We calculated the band gaps of 10 crystals that contain aluminium. The method was G0W0@PBE, and the runs were done in VASP. All structures had already been relaxed with PBE. The values here were calculated on those structures. The mean atomic mass is given by the composition. The calculations do not produce it.

| crystal | structure | band gap (eV) | mean atomic mass (u) |
|---|---|---|---|
| AlBP2 | P3m1 | 1.196 | 25 |
| LaScAlBiO6 | R3 | 3.617 | 52 |
| Ti2AlPd2P | R3m | 0.782 | 61 |
| ScAl5N6 | R3 | 5.211 | 22 |
| InAlSb2 | P3m1 | 0.727 | 96 |
| Al3SbP2 | Imm2 | 1.459 | 44 |
| Ga3AlAs4 | P-4m2 | 1.216 | 67 |
| AlGaIn2O6 | P-6m2 | 3.069 | 42 |
| AlN | wurtzite | 5.640 | 20 |
| YAl3N4 | P3m1 | 3.311 | 28 |

The mean atomic mass and the band gap tend to go opposite ways. A higher mean atomic mass usually comes with a smaller band gap. There can be exceptions. Compare LaScAlBiO6 with AlBP2. The mean atomic mass is 52 u for LaScAlBiO6 and 25 u for AlBP2. The band gap is 3.617 eV for LaScAlBiO6 and 1.196 eV for AlBP2. So here the trend breaks, since the band gap of LaScAlBiO6 is larger. In the table, AlN has the largest band gap. That value is 5.640 eV. At the other end sits InAlSb2, with 0.727 eV.